### Band gap and formation energy for crystals that contain magnesium

For each of 10 crystals that contain magnesium, the table gives band gap and formation energy. These are PBEsol results obtained with Quantum ESPRESSO.

| crystal | structure | band gap (eV) | formation energy (eV/atom) |
|---|---|---|---|
| Mg4ReN4 | P-43m | 0.000 | -0.0625 |
| Mg2Fe3Co3C2 | P4mm | 0.000 | -0.0493 |
| Mg3Al2O6 | R3m | 3.606 | -2.7934 |
| Mg6CdTe4Se3 | R3m | 1.170 | -0.8987 |
| MgMnTe2 | P3m1 | 0.232 | -0.3466 |
| MgZnW2N4 | Imm2 | 0.470 | -0.7526 |
| Mg2AuAs | Heusler | 0.000 | -0.4366 |
| Mg2ZnHgSe4 | Cm | 0.901 | -0.7994 |
| MgInB2C2 | Pmm2 | 0.000 | 0.3174 |
| Mg2Zn | C2/m | 0.000 | -0.0203 |

Band gap and formation energy tend to move in opposite directions: where band gap is larger, formation energy is mostly lower. Compare MgMnTe2 and Mg2AuAs: band gap 0.232 eV against 0.000 eV, formation energy -0.3466 eV/atom against -0.4366 eV/atom. Here the larger band gap comes with a formation energy that is higher.